Computed change in volume per atom and distance to the site's neighbours for a set of point defects in crystals that contain gallium

This table summarises the change in volume per atom and distance to the site's neighbours of 12 point defects in crystals that contain gallium. Each value comes from a PBEsol calculation run in VASP.

\begin{tabular}{lrrrr}
\hline
crystal & crystal structure & defect & change in volume (\%) & mean distance to neighbours (Å) \\
\hline
Ga2SbAs & R3m & Si-doped, cell of 32 atoms & -2.174 & 2.3855 \\
AlGa3In2Sb6 & P3m1 & S-doped, cell of 36 atoms & -0.846 & 2.5578 \\
Ga4InP5 & R3m & 25\% Zn & -0.790 & 2.3584 \\
Sc3Al2GaN6 & Cm & 5.56\% O & -0.756 & 2.0405 \\
GaInSb2 & P3m1 & 5.56\% Se & -0.206 & 2.6951 \\
Al2Ga2Sb3As & R3m & Si-doped, cell of 32 atoms & 0.054 & 2.6308 \\
AlGa2P3 & Imm2 & 16.7\% S & 0.269 & 2.4277 \\
GaIn3N4 & P3m1 & 6.25\% C & 0.344 & 2.1481 \\
Ga6Sb5As & Cm & Cd-doped, cell of 36 atoms & 0.543 & 2.7311 \\
AlGa2In3Sb6 & P3m1 & Pb-doped, cell of 36 atoms & 1.121 & 2.9046 \\
Al3GaO6 & R3 & 8.33\% Sn & 3.463 & 2.1707 \\
AlGa2PN2 & Cm & 25\% Hg & 4.274 & 2.3035 \\
\hline
\end{tabular}

Sorting by distance to the site's neighbours does not bring the change in volume per atom into any recognisable order. In terms of change in volume per atom, the extremes are AlGa2PN2 with 25% Hg (4.274 %) and Si-doped Ga2SbAs (-2.174 %).